## Shear modulus, elastic constant C33 and Poisson's ratio across a set of crystals of space group P4/nmm

The workflow computed shear modulus, elastic constant C33 and Poisson's ratio for 6 crystals of space group P4/nmm. It used PET-OMat-S as the method and UPET 0.3.1 as the program. The results are collected in the following table. The column for mean atomic mass does not come from the calculations. It is derived from the formula of each crystal.

| crystal | shear modulus (GPa) | C33 (GPa) | Poisson's ratio | mean atomic mass (u) |
|---|---|---|---|---|
| TiTaCu | 46.0 | 209.3 | 0.35 | 97 |
| ZrTiAg | 32.5 | 153.8 | 0.35 | 82 |
| CoPdGe | 46.8 | 262.4 | 0.36 | 79 |
| RbLiSe | 13.4 | 30.2 | 0.24 | 57 |
| NaMgSb | 14.2 | 47.3 | 0.27 | 56 |
| TiNbCu | 35.2 | 215.1 | 0.38 | 68 |

Sorting by elastic constant C33 gives a rough picture of the shear modulus. Crystals with a higher elastic constant C33 mostly also have a higher shear modulus. Compare TiNbCu with TiTaCu. The elastic constant C33 is 215.1 GPa for TiNbCu and 209.3 GPa for TiTaCu, so it is higher for TiNbCu. The shear modulus is 35.2 GPa for TiNbCu and 46.0 GPa for TiTaCu, which is lower for TiNbCu. Of all crystals in the table, CoPdGe has the highest elastic constant C33, with 262.4 GPa. RbLiSe has the lowest, with 30.2 GPa. Averaged over the 3 crystals that contain titanium, the elastic constant C33 is 192.7 GPa. Averaged over the others, it is 113.3 GPa.